**A worked example: band gaps in crystals that contain potassium**

We calculated the band gaps of 13 crystals that contain potassium with WC, running the calculations in GPAW 26.7.0. The table gathers the results. The structures used here were relaxed beforehand with PBE, another method. One column needs no calculation at all: the mean atomic mass comes straight from the formula.

```
crystal             band gap (eV)  mean atomic mass (u)
KScTi2O6 (Pmm2)             2.956                 27.58
CsKSnCl6 (F-43m)            2.496                 55.94
KTlF4 (I4/mcm)              2.290                 53.25
KLaTi2O6 (Amm2)             2.096                 36.97
KTaAlBiO6 (P4mm)            2.081                 55.20
K4HgP2 (R-3m)               0.885                 59.85
K4CdP2 (R-3m)               0.780                 47.25
K2AlAuI6 (P4/mmm)           0.000                106.35
K2GaAuI6 (P4/mmm)           0.000                110.63
KAu4Ge2 (I4/mcm)            0.000                138.89
KLaRu2Se6 (P4/mmm)          0.000                 85.40
K2Au8Ge3Sn (Fmm2)           0.000                142.18
K2Au8GeSn3 (Fmm2)           0.000                148.77
```

If we take only the crystals that contain oxygen, there are 3 of them, and their mean band gap is 2.378 eV. The remaining ones come to 0.645 eV. Sort the rows by mean atomic mass and the band gap mostly drops as you go, so a higher mean atomic mass usually means a smaller band gap. CsKSnCl6 and K4CdP2 run against this tendency. CsKSnCl6 has the higher mean atomic mass of the two (55.94 u and 47.25 u), while its band gap is larger (2.496 eV and 0.780 eV).

Keep in mind that WC tends to give band gaps that are smaller than measured values.